Using VASP with LAK, the density of states near the Fermi level and Fermi velocity were calculated for 10 crystals that contain nitrogen, and the table below gives the values. Relaxed structures were taken from a prior step with PBE. No calculation is needed for the mean atomic mass, which is given by the formula.

```
crystal  structure  DOS within 0.2 eV of the Fermi level (states/eV per atom)  mean Fermi velocity (×10⁵ m/s)  mean atomic mass (u)
NbCrN2       P-6m2                                                       0.50                            1.84                  43.2
ZrMoN2       P-6m2                                                       0.17                            2.11                  53.8
ZrMoN2        R-3m                                                       0.52                            4.70                  53.8
HfWN2        P-6m2                                                       0.39                            6.23                  97.6
ZrHfN2       P-6m2                                                       0.24                            6.53                  74.4
Hf2CN         R-3m                                                       0.21                            9.51                  95.7
HfNbN2       P-6m2                                                       0.49                            5.56                  74.9
TaWN2        P-3m1                                                       0.41                            5.91                  98.2
MnGeN2        P3m1                                                       0.34                            2.81                  38.9
TiTaN2      P4/mmm                                                       0.45                            8.09                  64.2
```

Where the Fermi velocity is higher, the mean atomic mass is mostly higher too. Compared with TaWN2, TiTaN2 has the higher Fermi velocity (8.09 ×10⁵ m/s against 5.91 ×10⁵ m/s). Even so, its mean atomic mass is lower: 64.2 u against 98.2 u. Hf2CN has the highest Fermi velocity in the table, 9.51 ×10⁵ m/s, and NbCrN2 the lowest Fermi velocity, 1.84 ×10⁵ m/s. Taken on their own, the 4 crystals that contain hafnium give a mean Fermi velocity of 6.96 ×10⁵ m/s, against 4.24 ×10⁵ m/s for the rest.